**Ionisation energy, electron affinity, band gap and maximum atomic spin moment for a set of single layers**

The following table gives calculated values for 6 single layers: the ionisation energy, electron affinity, band gap and maximum atomic spin moment, obtained with PBE in GPAW 26.7.0. All crystal structures had first been relaxed with rev-vdW-DF2, and the calculations start from these.

\begin{tabular}{lrrrr}
\hline
crystal & ionisation energy (eV) & electron affinity (eV) & band gap (eV) & max. spin moment of an atom (μB) \\
\hline
CrBr3 & 6.24 & 4.621 & 1.618 & 2.759 \\
MnGeP2Se6 & 5.01 & 4.332 & 0.680 & 4.099 \\
FeBr3 & 6.41 & 6.231 & 0.184 & 3.715 \\
CoCl2 & 6.15 & 5.842 & 0.306 & 2.457 \\
MnPtS4 & 6.07 & 5.455 & 0.616 & 2.913 \\
TiNiCl6 & 6.92 & 5.578 & 1.339 & 1.450 \\
\hline
\end{tabular}

The largest electron affinity belongs to FeBr3, at 6.231 eV. The smallest electron affinity belongs to MnGeP2Se6, at 4.332 eV. The band gap mostly runs against the electron affinity: crystals with a larger electron affinity generally show a smaller band gap. An exception can be seen in CrBr3 and MnGeP2Se6. With an electron affinity of 4.621 eV against 4.332 eV, CrBr3 has the larger electron affinity, and still its band gap is larger: 1.618 eV against 0.680 eV for MnGeP2Se6.